# Crystals that contain arsenic: bulk modulus, effective hole mass and shear modulus

This section collects bulk modulus, effective hole mass and shear modulus for 9 crystals that contain arsenic. The values are results of LDA calculations carried out with ABINIT 10.8.3.

| crystal | bulk modulus (GPa) | hole mass (mₑ) | shear modulus (GPa) |
|---|---|---|---|
| Al3SbAs2 (I-4m2) | 68 | 0.21 | 37.0 |
| Al2GaAsP2 (I-4m2) | 85 | 0.26 | 47.7 |
| Al2InAsP2 (I-4m2) | 79 | 0.25 | 40.7 |
| ZrCoAs (half-Heusler) | 178 | 1.18 | 93.0 |
| NaLi2As (Heusler) | 40 | 0.28 | 30.5 |
| Al2BAsP2 (I-4m2) | 101 | 0.29 | 56.2 |
| Al2SbAs (P-4m2) | 64 | 0.19 | 35.2 |
| Al3As2P (I-4m2) | 80 | 0.27 | 43.7 |
| NbFeAs (half-Heusler) | 219 | 0.88 | 107.1 |

The largest effective hole mass in the table belongs to ZrCoAs, at 1.18 mₑ, and the smallest to Al2SbAs, at 0.19 mₑ. There is a general tendency for the shear modulus to be higher in crystals whose effective hole mass is larger.

Not every pair follows the rule. For NaLi2As the effective hole mass is 0.28 mₑ and for Al2InAsP2 it is 0.25 mₑ, yet the shear modulus of NaLi2As (30.5 GPa) is lower than that of Al2InAsP2 (40.7 GPa). If the table is split into the 6 crystals that contain aluminium and the remainder, the mean effective hole mass is 0.24 mₑ in the first group and 0.78 mₑ in the second.